The table lists the band gap and effective electron mass of 13 crystals of four elements. All values were calculated with revPBE in SIESTA 5.4.2. All structures were first relaxed. This was done with PBEsol.

```
crystal      structure  band gap (eV)  electron mass (mₑ)
Mg2SiSnN4          I-4           2.35               0.267
YScInN3           P3m1           1.19               0.462
Zr2HfSi3O12         P2           4.78               1.579
Na2TaNbO6           R3           2.58               0.618
BaAl2SnO6        I-42m           0.89               0.261
ZrSi4GeN8        F-43m           2.97               0.308
KLaZnH6           P3m1           1.74               0.626
K2TaNbO6           R3m           1.97               0.477
Si4GePbN8        F-43m           1.98               0.192
LaYAl2O6        P4/mmm           3.22               0.512
Sc3AlIn2N6        C2/m           1.18               0.533
TiSnPb2O6         Amm2           2.26               0.378
SrLi2Ta2O7      I4/mmm           2.18               0.421
```

The effective electron mass ranges from 0.192 mₑ for Si4GePbN8 to 1.579 mₑ for Zr2HfSi3O12. Sort the crystals by effective electron mass. The band gap then rises and falls without a clear trend.